**The electron affinity, band gap and ionisation energy of films that contain oxygen**

I ran rVV10 calculations in VASP 6.6.1 for 8 films that contain oxygen, and the table gives the electron affinity, band gap and ionisation energy that came out of them. Before these calculations, I relaxed the crystal structures with PBEsol.

| crystal | crystal structure | film | electron affinity (eV) | band gap (eV) | ionisation energy (eV) |
|---|---|---|---|---|---|
| SiO2(110) | rutile | 8.9 Å | 4.362 | 3.5 | 7.8 |
| TaPO5(100) | – | 10 Å, O at the surface | 5.131 | 2.5 | 7.6 |
| HfO2(100) | Pca2_1 | 7.8 Å | 3.400 | 4.0 | 7.4 |
| Ga2O3(0001) | R-3c | 6.7 Å | 4.295 | 3.1 | 7.4 |
| YNbO4(001) | P2/c | 10.5 Å | 3.735 | 3.6 | 7.3 |
| LiTaO3(11-20) | R3c | 10.3 Å | 3.440 | 3.5 | 6.9 |
| Mg2CdO3(010) | Immm | 4.4 Å | 3.559 | 1.7 | 5.2 |
| Ba2HfO4(001) | I4/mmm | 20.0 Å | 1.416 | 2.6 | 4.0 |

As a tendency, the ionisation energy and the electron affinity rise together in this table. Compare HfO2(100) with Mg2CdO3(010). Although HfO2(100) has the higher ionisation energy, 7.4 eV against 5.2 eV, its electron affinity of 3.400 eV is smaller than that of Mg2CdO3(010), 3.559 eV. The ionisation energy ranges from 4.0 eV for Ba2HfO4(001) to 7.8 eV for SiO2(110).